# Volume per atom, longitudinal speed of sound and Debye temperature of crystals of four elements

Here we collect 15 crystals of four elements. For each, the volume per atom, longitudinal speed of sound and Debye temperature were calculated with r2SCAN, using VASP.

```
crystal      structure  volume per atom (Å³)  longitudinal speed of sound (km/s)  elastic Debye temperature (K)
Al2GaIn3Sb6       P31m                  32.2                                4.05                            237
In2CuAsTe2       I-4m2                  29.7                                3.79                            218
AlInSbAs          P3m1                  28.8                                4.45                            268
AlIn3SbP3         Amm2                  26.5                                4.88                            301
Sn3PbSe2S2      P4/mmm                  26.5                                3.98                            249
Cd3HgSeS3         P3m1                  26.5                                3.78                            191
AlGaSbP             Pm                  24.6                                5.31                            347
Ca6SnPbO2        Fm-3m                  22.7                                5.38                            393
Mg2SiGeP4          I-4                  21.4                                6.86                            446
TiPbBi2O6           R3                  14.9                                3.42                            163
Ti2SnPbO6         I4mm                  13.3                                4.55                            363
BiCN2F            Cmcm                  12.8                                4.32                            346
YSc2AlN4          P2/m                  11.6                                9.06                            787
YAl2InN4          P2/m                  10.9                                7.97                            686
SiGeSn2O8         Pmmm                  10.4                                8.00                            663
```

The highest Debye temperature in the table belongs to YSc2AlN4 (787 K). The lowest Debye temperature belongs to TiPbBi2O6 (163 K). There is a general tendency for the longitudinal speed of sound to be higher in crystals whose Debye temperature is higher. An exception appears with Sn3PbSe2S2 and Al2GaIn3Sb6. The longitudinal speed of sound of Sn3PbSe2S2 is lower (3.98 km/s, against 4.05 km/s for Al2GaIn3Sb6), even though Sn3PbSe2S2 has the higher Debye temperature (249 K, against 237 K). Averaged over the 3 crystals that contain nitrogen, the Debye temperature is 606 K, compared with 320 K for the remaining crystals.